Below are the band gap and effective hole mass of 7 crystals of three elements. None of these numbers are measured. They come from TASK calculations done in VASP 6.6.1. For the structures themselves, a relaxation with HSE06+D3 was done first, and these calculations start from it. Keep in mind that the average atomic mass is simply worked out from the formula and involves no calculation of the crystal.

| crystal | band gap (eV) | mean atomic mass (u) | hole mass (mₑ) |
|---|---|---|---|
| Bi4P2Se3 (P-3m1) | 1.0 | 126.09 | 0.29 |
| La2Te2S (R-3m) | 2.0 | 113.02 | 1.30 |
| Bi4Sb2Se3 (P-3m1) | 0.9 | 146.26 | 0.19 |
| AsOF (Cc) | 5.6 | 36.64 | 1.79 |
| CSO (R3m) | 6.1 | 20.02 | 5.14 |
| In2TeSe (P-3m1) | 1.3 | 109.05 | 0.31 |
| SeCO (R3m) | 5.3 | 35.66 | 3.41 |

At the top end of the effective hole mass column sits CSO with 5.14 mₑ. At the bottom end sits Bi4Sb2Se3 with 0.19 mₑ. In most cases, a crystal whose mean atomic mass is higher has an effective hole mass that is smaller. La2Te2S goes against this. Its mean atomic mass is higher than that of In2TeSe (113.02 u against 109.05 u), yet its effective hole mass is larger (1.30 mₑ against 0.31 mₑ). The 3 crystals that contain oxygen have a mean effective hole mass of 3.45 mₑ, while the rest average 0.52 mₑ.